Films with (100) faces: ionisation energy and band gap from calculation

The table below lists the ionisation energy and band gap of 7 films with (100) faces, all calculated with PBE in SIESTA 5.4.2. These calculations start from structures that had already been relaxed with LDA.

| crystal | crystal structure | film | ionisation energy (eV) | band gap (eV) |
|---|---|---|---|---|
| K2NiAs2(100) | Cmcm | 6.4 Å | 1.238 | 0.505 |
| Ti2Ni2SiGe(100) | Pmn2_1 | 3.6 Å | 4.233 | 0.174 |
| SnPb4Se5(100) | I4/mmm | 4.3 Å | 4.546 | 1.395 |
| In5SbAs2P2(100) | I-4m2 | 4.3 Å | 4.634 | 1.260 |
| B3SbAs2(100) | Imm2 | 6.9 Å | 5.081 | 0.487 |
| CsPbBr3(100) | I4/mcm | 4.0 Å | 5.421 | 1.744 |
| Ga2O3(100) | C2/m | 17.7 Å | 6.914 | 2.390 |

Of all the crystals listed, Ga2O3(100) has the largest band gap (2.390 eV) and Ti2Ni2SiGe(100) the smallest band gap (0.174 eV). In most rows, band gap and ionisation energy move together: a larger band gap usually comes with a higher ionisation energy. The rule does not hold for every pair. SnPb4Se5(100) has a larger band gap than B3SbAs2(100) (1.395 eV against 0.487 eV), yet a lower ionisation energy (4.546 eV against 5.081 eV). Splitting the table helps: the 3 entries that contain arsenic average 0.751 eV in band gap, the remaining ones 1.426 eV.